Sheets that contain molybdenum: mean nearest-neighbour distance, minimum direct gap and layer spacing

The table lists mean nearest-neighbour distance, minimum direct gap and layer spacing for 13 sheets that contain molybdenum. All values were calculated at the PBE+D3(BJ) level with GPAW 26.7.0.

| crystal | form | mean nearest-neighbour distance (Å) | minimum direct gap (eV) | layer spacing (Å) |
|---|---|---|---|---|
| WMoTe2Se2 | 2 layers | 2.611 | 1.161 | 6.8113 |
| MoTeSe | turned 180°, Te over Mo | 2.595 | 0.861 | 6.6037 |
| Mo4Se7S | 2 layers | 2.484 | 1.389 | 6.3251 |
| MoSeS | turned 180°, S over a hollow | 2.446 | 1.033 | 6.2539 |
| MoTe4Br | 2 layers | 2.762 | 0.896 | 6.4549 |
| MoS2 | turned 180°, S over a hollow | 2.401 | 1.745 | 6.0902 |
| WMo3Se4S4 | 2 layers | 2.445 | 1.071 | 6.1717 |
| W2Mo2SeS7 | 2 layers | 2.413 | 1.405 | 6.1154 |
| Mo3TeSe4S | 2 layers | 2.504 | 1.158 | 6.4375 |
| WMoO4 | 3 layers | 2.030 | 1.464 | 5.0107 |
| W2Mo2TeSe7 | 2 layers | 2.544 | 1.260 | 6.4718 |
| ZrMoTeO8 | 2 layers | 1.809 | 3.191 | 6.3205 |
| MoTe2 | turned 180°, Te over a hollow | 2.712 | 1.153 | 6.9963 |

- The minimum direct gap ranges from 0.861 eV for MoTeSe to 3.191 eV for ZrMoTeO8.
- In this table, the mean nearest-neighbour distance tends to drop as the minimum direct gap rises.
- WMoTe2Se2 and MoSeS go against this tendency. WMoTe2Se2 has the larger minimum direct gap (1.161 eV against 1.033 eV), but its mean nearest-neighbour distance is larger (2.611 Å against 2.446 Å).
- The mean minimum direct gap is 1.167 eV for the 8 crystals that contain selenium. It is 1.690 eV for all other entries.